# Results for arsenic-doped crystals: maximum atomic spin moment and density of states near the Fermi level

Calculations with PBEsol, carried out in GPAW, provided the maximum atomic spin moment and density of states near the Fermi level of the 6 arsenic-doped crystals given in the table.

```
crystal,crystal structure,defect,max. spin moment of an atom (μB),DOS within 0.4 eV of the Fermi level (states/eV per atom)
MnTe2,Pa-3,"As-doped, cell of 24 atoms",3.1,0.9
Mn2IrGe,F-43m,"As-doped, cell of 32 atoms",3.1,0.7
Fe3Si,Fm-3m,"As-doped, cell of 32 atoms",2.5,0.8
Cs2TiPCl,P-6m2,"As-doped, cell of 35 atoms",1.1,0.6
TaMnSi,P-62m,"As-doped, cell of 27 atoms",0.7,0.7
NbCoSb,half-Heusler,"As-doped, cell of 24 atoms",0.1,1.0
```

For the crystals in the table, the maximum atomic spin moment gives no clear indication of the density of states near the Fermi level.